For 6 crystals with the half-Heusler structure, effective electron mass and band gap were calculated with LDA in Elk and are tabulated below. Structures were relaxed beforehand with r2SCAN. The mean atomic mass is not a calculated result but follows from the formula.

| crystal | electron mass (mₑ) | band gap (eV) | mean atomic mass (u) |
|---|---|---|---|
| TaTlPt | 0.72 | 1.0 | 193 |
| TaInPt | 0.20 | 0.9 | 164 |
| TaGaPt | 0.18 | 0.9 | 149 |
| TaAlPt | 0.13 | 0.5 | 134 |
| NbInPt | 0.12 | 0.5 | 134 |
| NbGaPt | 0.11 | 0.4 | 119 |

The largest band gap belongs to TaTlPt (1.0 eV), the smallest to NbGaPt (0.4 eV). A higher mean atomic mass mostly goes with a larger band gap.

Band gaps from LDA tend to fall below measured ones.